### Point defects in crystals that contain palladium: calculated density of states near the Fermi level and defect formation energy

Calculations with PBE in GPAW 26.7.0 provided the density of states near the Fermi level and defect formation energy of the 13 point defects in crystals that contain palladium listed here.

| crystal | crystal structure | defect | DOS within 0.4 eV of the Fermi level (states/eV per atom) | defect formation energy (eV) |
|---|---|---|---|---|
| PdSe2 | Pa-3 | Se-on-Pd antisite, cell of 24 atoms | 0.55 | 2.36 |
| Pd5PtSi3 | Amm2 | Si-on-Pt antisite, cell of 36 atoms | 0.23 | 2.06 |
| PdPtTe2Se2 | Pm | Pt vacancy, cell of 23 atoms | 0.45 | 1.85 |
| ZnPd2 | Pnma | Zn-on-Pd antisite (site 1 of 2), cell of 24 atoms | 0.36 | 1.51 |
| PdPtGe2 | Pmn2_1 | Pt vacancy, cell of 31 atoms | 0.30 | 1.47 |
| Ag3Pd | Cu3Au type | Pd vacancy, cell of 31 atoms | 0.29 | 0.76 |
| V2FePd | P4/mmm | V-on-Fe antisite, cell of 32 atoms | 1.14 | 0.57 |
| PdPtGe | Pm | Pt vacancy (site 1 of 3), cell of 26 atoms | 0.25 | 0.47 |
| Ni3Pd2 | I4/mmm | Pd-on-Ni antisite (next to 4 Ni and 8 Pd), cell of 25 atoms | 1.47 | 0.13 |
| InPdSn | P3m1 | Sn-on-In antisite, cell of 27 atoms | 0.40 | -0.03 |
| InPd | P4/mmm | Pd vacancy, +1% biaxial strain in the (001) plane, cell of 31 atoms | 0.40 | -0.11 |
| PdSi | Pnma | Si vacancy, cell of 31 atoms | 0.27 | -0.31 |
| LaGa6Pd | P4/mmm | Pd-on-Ga antisite (next to 3 Ga and 2 Pd), cell of 32 atoms | 0.34 | -0.36 |

No clear link between the defect formation energy and the density of states near the Fermi level is apparent in these data. Among these crystals, the density of states near the Fermi level is highest for the Pd-on-Ni antisite in Ni3Pd2, at 1.47 states/eV per atom, and lowest for the Si-on-Pt antisite in Pd5PtSi3, at 0.23 states/eV per atom. The defects are neutral, and their energies refer to atoms exchanged with the pure elements.